Young's modulus and Debye temperature of crystals that contain silicon

The table below lists the Young's modulus and Debye temperature of 15 crystals that contain silicon, all calculated with MACE-MPA-0 in MACE.

<table>
<tr><th>crystal</th><th>structure</th><th>Young's modulus (GPa)</th><th>elastic Debye temperature (K)</th></tr>
<tr><td>SiSn2Pb</td><td>P2_1/m</td><td>24.95</td><td>129.2</td></tr>
<tr><td>Si5Sn2Pb</td><td>Cmm2</td><td>50.67</td><td>226.6</td></tr>
<tr><td>TiPtSi2</td><td>Pmn2_1</td><td>69.44</td><td>235.2</td></tr>
<tr><td>PdMoSi</td><td>half-Heusler</td><td>127.71</td><td>322.5</td></tr>
<tr><td>Zr2Pt2Si3Ge</td><td>Pmm2</td><td>149.80</td><td>328.6</td></tr>
<tr><td>NiIrSi2</td><td>Pm</td><td>207.26</td><td>404.7</td></tr>
<tr><td>TiTaSi</td><td>Pnma</td><td>241.80</td><td>430.8</td></tr>
<tr><td>Ca2SiCO6</td><td>R32</td><td>72.97</td><td>452.5</td></tr>
<tr><td>Mg2HfSiO6</td><td>Cc</td><td>128.11</td><td>461.7</td></tr>
<tr><td>Zn3SiO5</td><td>P4/nmm</td><td>139.33</td><td>479.6</td></tr>
<tr><td>Si2GeO6</td><td>C2</td><td>87.78</td><td>485.1</td></tr>
<tr><td>RuSi</td><td>P2_13</td><td>289.65</td><td>527.5</td></tr>
<tr><td>SiO2</td><td>P3_221</td><td>90.78</td><td>565.0</td></tr>
<tr><td>HfSiGe2O8</td><td>Pm</td><td>323.30</td><td>676.2</td></tr>
<tr><td>VSi2</td><td>P6_422</td><td>365.71</td><td>797.1</td></tr>
</table>

As a rule, though not without exceptions, the Debye temperature is higher where the Young's modulus is higher. One pair that goes against it is TiTaSi and SiO2. Although TiTaSi has the higher Young's modulus, 241.80 GPa compared with 90.78 GPa, its Debye temperature of 430.8 K is lower than the 565.0 K of SiO2. SiSn2Pb has the lowest Young's modulus in the set, 24.95 GPa, while that of VSi2 is the highest, at 365.71 GPa.